## Crystals that contain tellurium: minimum direct gap and effective electron mass

Consider 8 crystals that contain tellurium. For each of them, minimum direct gap and effective electron mass were calculated with LAK, using VASP, and the results are collected in the table. These values were computed on structures relaxed beforehand with r2SCAN.

| crystal | structure | minimum direct gap (eV) | electron mass (mₑ) |
|---|---|---|---|
| NaTeHO4 | P2_1/c | 3.16 | 0.517 |
| Zn5Te4S | R3m | 1.14 | 0.202 |
| ZnAlSbTe | R3m | 1.86 | 0.163 |
| Zn8Te7Se | Pmm2 | 1.79 | 0.147 |
| Cd4Te2SeS | Pm | 0.75 | 0.127 |
| Zn2CdTe3 | Cmc2_1 | 1.79 | 0.116 |
| ZnHgTeSe | P3m1 | 0.32 | 0.042 |
| ZnCdHg2Te4 | Pmm2 | 0.44 | 0.040 |

Of all entries, NaTeHO4 shows the largest minimum direct gap (3.16 eV), while ZnHgTeSe shows the smallest (0.32 eV). As a rule, though not without exceptions, a larger effective electron mass goes together with a larger minimum direct gap in this table. Compare Zn5Te4S with Zn8Te7Se. With 0.202 mₑ against 0.147 mₑ, Zn5Te4S has the larger effective electron mass, and still its minimum direct gap is smaller: 1.14 eV against 1.79 eV.

Whether every one of these crystals can actually be made is not shown by such calculations. Some exist only on paper.